# Crystals of space group C2: transverse speed of sound, Young's modulus, volume per atom and maximum zone-centre phonon frequency without LO shift

The table below lists the transverse speed of sound, Young's modulus, volume per atom and maximum zone-centre phonon frequency without LO shift of 8 crystals of space group C2. All values were calculated with SevenNet-l3i5 in SevenNet.

\begin{tabular}{lrrrr}
\hline
crystal & transverse speed of sound (km/s) & Young's modulus (GPa) & volume per atom (Å³) & max. phonon at Γ, no LO shift (cm⁻¹) \\
\hline
Si3Ge3N8 & 5.08 & 300.6 & 10.63 & 894 \\
Sc2TaNbO8 & 2.93 & 136.8 & 11.40 & 784 \\
Y2TaNbO8 & 3.07 & 156.2 & 12.71 & 786 \\
YInSi2O7 & 3.63 & 151.2 & 12.86 & 1045 \\
Na2TaNbO6 & 2.24 & 66.0 & 14.08 & 717 \\
La2TaNbO8 & 2.64 & 121.8 & 14.17 & 773 \\
Ga2In3As5 & 2.19 & 65.2 & 27.23 & 218 \\
Ga3In2Sb5 & 1.71 & 40.3 & 32.30 & 181 \\
\hline
\end{tabular}

In most cases, a higher transverse speed of sound was accompanied by a higher Young's modulus. An exception to this tendency was YInSi2O7: its transverse speed of sound was higher than that of Y2TaNbO8 (3.63 km/s against 3.07 km/s), yet its Young's modulus was lower (151.2 GPa against 156.2 GPa). A mean Young's modulus of 85.6 GPa was found for the 3 crystals that contain indium, and one of 156.3 GPa for the rest.